## Calculated values of substitution energy and change in volume per atom for platinum-doped crystals

The table lists the substitution energy and change in volume per atom of 9 platinum-doped crystals, which we calculate with r2SCAN in the unnamed plane-wave code.

```json
[
  {"crystal": "NiSi", "crystal structure": "P2_13", "defect": "Pt-doped, cell of 32 atoms", "substitution energy (eV)": 0.428, "change in volume (%)": 2.01},
  {"crystal": "Pd", "crystal structure": "fcc", "defect": "Pt-doped, cell of 27 atoms", "substitution energy (eV)": -0.129, "change in volume (%)": 0.04},
  {"crystal": "Ti", "crystal structure": "hcp", "defect": "Pt-doped, cell of 36 atoms", "substitution energy (eV)": -1.697, "change in volume (%)": -0.76},
  {"crystal": "Fe", "crystal structure": "fcc", "defect": "Pt-doped, cell of 27 atoms", "substitution energy (eV)": -0.849, "change in volume (%)": 1.26},
  {"crystal": "ZnS", "crystal structure": "P6_3mc", "defect": "Pt-doped, cell of 32 atoms", "substitution energy (eV)": 3.236, "change in volume (%)": 0.33},
  {"crystal": "NiCu2", "crystal structure": "fluorite", "defect": "Pt-doped, cell of 24 atoms", "substitution energy (eV)": -0.577, "change in volume (%)": 2.41},
  {"crystal": "Ga5Ni", "crystal structure": "I4/mcm", "defect": "Pt-doped, cell of 24 atoms", "substitution energy (eV)": -0.858, "change in volume (%)": 2.27},
  {"crystal": "InAs", "crystal structure": "zinc blende", "defect": "Pt-doped, cell of 32 atoms", "substitution energy (eV)": 1.831, "change in volume (%)": -1.31},
  {"crystal": "ZnO", "crystal structure": "zinc blende", "defect": "Pt-doped, cell of 32 atoms", "substitution energy (eV)": 5.686, "change in volume (%)": 1.76}
]
```

Pt-doped NiCu2 has the largest change in volume per atom in the table, 2.41 %, and Pt-doped InAs has the smallest change in volume per atom, -1.31 %. We find no clear link between change in volume per atom and substitution energy here. For the remaining crystals the mean change in volume per atom is 0.22 %, while for the 3 that contain nickel it is 2.23 %. The defects carry no charge, and the energies assume exchange of atoms with the pure elements.